Computed density of states near the Fermi level and formation energy for crystals of space group Pm that contain silicon

Using PBEsol in Quantum ESPRESSO 7.5, we calculated the density of states near the Fermi level and formation energy of 20 crystals of space group Pm that contain silicon, and the results are listed below. Mean atomic mass needs no calculation of the crystal. It is fixed by the formula.

\begin{tabular}{lrrr}
\hline
crystal & DOS within 0.2 eV of the Fermi level (states/eV per atom) & formation energy (eV/atom) & mean atomic mass (u) \\
\hline
PtIrSiGe & 0.154 & -0.62 & 122.00 \\
Si3GeSnC3 & 0.190 & 0.44 & 38.95 \\
PdPtSi & 0.197 & -0.72 & 109.86 \\
Ni3RuSi3Ge & 0.230 & -0.52 & 54.25 \\
PdPt2IrSi4 & 0.236 & -0.74 & 100.14 \\
Zr3HfSi4 & 0.257 & -1.00 & 70.56 \\
CoNiPd2Si4 & 0.261 & -0.56 & 55.35 \\
NiPd3Si3Ge & 0.273 & -0.55 & 66.85 \\
TiPd2IrSi4 & 0.284 & -0.55 & 70.66 \\
CoPd3Si2Ge2 & 0.293 & -0.52 & 72.45 \\
Ni3PtSi3Ge & 0.294 & -0.56 & 66.01 \\
Ni3PdSi2Ge2 & 0.298 & -0.46 & 60.49 \\
HfNiRu2Si4 & 0.328 & -0.51 & 68.96 \\
Ni2PtRuSi4 & 0.336 & -0.63 & 65.73 \\
NiAu2PdSi4 & 0.373 & -0.23 & 83.92 \\
Ti2NiPtSi4 & 0.432 & -0.54 & 57.73 \\
Ti4AlSiC2 & 0.433 & -0.66 & 33.82 \\
HfTa2WSi4 & 0.482 & -0.46 & 104.57 \\
Zr3PtSi4 & 0.498 & -0.78 & 72.64 \\
Zr3NiSi4 & 0.504 & -0.73 & 55.59 \\
\hline
\end{tabular}

- At the top end of the formation energy range sits Si3GeSnC3 with 0.44 eV/atom, and at the bottom end sits Zr3HfSi4 with -1.00 eV/atom.
- There is no obvious link between mean atomic mass and formation energy among these crystals.
- Splitting the table, the 3 entries that contain zirconium come out at a mean formation energy of -0.84 eV/atom, compared with -0.49 eV/atom for the remainder.